In this exercise we examine 8 crystals that contain lanthanum. The table reports their formation energy, c-axis product of resistivity and mean free path, density of states near the Fermi level and Drude plasma energy, each calculated with PBEsol as implemented in VASP 6.6.1.

\begin{tabular}{lrrrr}
\hline
crystal & formation energy (eV/atom) & c-axis product of resistivity and mean free path (×10⁻¹⁶ Ω m²) & DOS within 0.2 eV of the Fermi level (states/eV per atom) & Drude plasma energy (eV) \\
\hline
LaAu2B2 (I4/mmm) & -0.126 & 12.618 & 0.3 & 4.7 \\
LaRhGe3 (I4mm) & -0.816 & 18.728 & 0.3 & 3.9 \\
LiLaSi3 (I4mm) & -0.395 & 50.435 & 0.4 & 5.7 \\
La2CCl (R-3m) & -1.078 & 62.615 & 0.4 & 3.6 \\
LaCd2Ge2 (P-3m1) & -0.373 & 14.458 & 0.5 & 4.7 \\
LaGe2Sn2 (P-3m1) & -0.337 & 17.496 & 0.6 & 5.0 \\
LaRuSi (P4/nmm) & -0.804 & 11.957 & 0.7 & 3.6 \\
LaRuC (P4/nmm) & -0.049 & 11.862 & 0.9 & 3.5 \\
\hline
\end{tabular}

The largest c-axis product of resistivity and mean free path in the table belongs to La2CCl (62.615 ×10⁻¹⁶ Ω m²), the smallest to LaRuC (11.862 ×10⁻¹⁶ Ω m²). The c-axis product of resistivity and mean free path and the formation energy tend to move in opposite directions: where the c-axis product of resistivity and mean free path is larger, the formation energy is mostly lower.

Consider, as a counterexample, LaGe2Sn2 and LaRuSi. The c-axis product of resistivity and mean free path is 17.496 ×10⁻¹⁶ Ω m² for LaGe2Sn2 and 11.957 ×10⁻¹⁶ Ω m² for LaRuSi, whereas the formation energy is -0.337 eV/atom and -0.804 eV/atom, so the formation energy of LaGe2Sn2 is higher despite its larger c-axis product of resistivity and mean free path. With c-axis products of resistivity and mean free path of 11.957 ×10⁻¹⁶ Ω m² and 11.862 ×10⁻¹⁶ Ω m², LaRuSi and LaRuC are almost alike in this respect, yet the formation energy is -0.804 eV/atom for the one and -0.049 eV/atom for the other.